VASP 6.6.1 calculations at the LDA level provide the maximum atomic spin moments listed here for 10 crystals of space group R-3m that contain oxygen. The crystal structures had been relaxed with PBEsol before these calculations. Mean atomic masses in the table follow from the formulas and are not results of the calculations.

\begin{tabular}{lrr}
\hline
crystal & mean atomic mass (u) & max. spin moment of an atom (μB) \\
\hline
TiNbO4 & 34.1 & 0.459 \\
MgCuO2 & 30.0 & 0.585 \\
Li4Fe3CoO8 & 23.9 & 1.029 \\
MgNiO2 & 28.7 & 1.495 \\
MgCrO2 & 27.1 & 1.961 \\
CoO & 37.5 & 2.201 \\
ZnCoO2 & 39.1 & 2.514 \\
MgCoO2 & 28.8 & 2.528 \\
MgFeO2 & 28.0 & 3.510 \\
MnO & 35.5 & 4.184 \\
\hline
\end{tabular}

The largest maximum atomic spin moment in the table belongs to MnO (4.184 μB), the smallest to TiNbO4 (0.459 μB). In these data, mean atomic mass and maximum atomic spin moment do not appear to be related in any clear way.